This section collects maximum gap near the Fermi level and maximum atomic spin moment for 6 point defects in crystals that contain silver. All values are my own LAK results from VASP 6.6.1. The geometries come from a prior relaxation with r2SCAN.

\begin{tabular}{lrrrr}
\hline
crystal & crystal structure & defect & max. gap near the Fermi level (eV) & max. spin moment of an atom (μB) \\
\hline
K3Ag3As2 & R-3m & Si-doped, cell of 32 atoms & 1.107 & 0.2 \\
AgReO4 & I4\_1/a & Mo-doped, cell of 24 atoms & 2.099 & 0.2 \\
AlAgSiO4 & I-4 & Sn-doped, cell of 35 atoms & 1.661 & 0.2 \\
Ag3SeNO3 & R3c & Sn-doped, cell of 32 atoms & 0.715 & 0.3 \\
Cs2AgBiBr6 & Fm-3m & Te-doped, cell of 30 atoms & 0.904 & 0.5 \\
VAg3Se3S & R3m & Cl-doped, cell of 32 atoms & 0.696 & 1.3 \\
\hline
\end{tabular}

On the whole, the maximum gap near the Fermi level falls as the maximum atomic spin moment rises, though not for every pair. Te-doped Cs2AgBiBr6 goes against this. Its maximum atomic spin moment is larger than that of Sn-doped Ag3SeNO3 (0.5 μB against 0.3 μB), yet its maximum gap near the Fermi level is larger (0.904 eV against 0.715 eV). I find a mean maximum atomic spin moment of 0.2 μB for the 3 crystals that contain oxygen and of 0.7 μB for the remainder.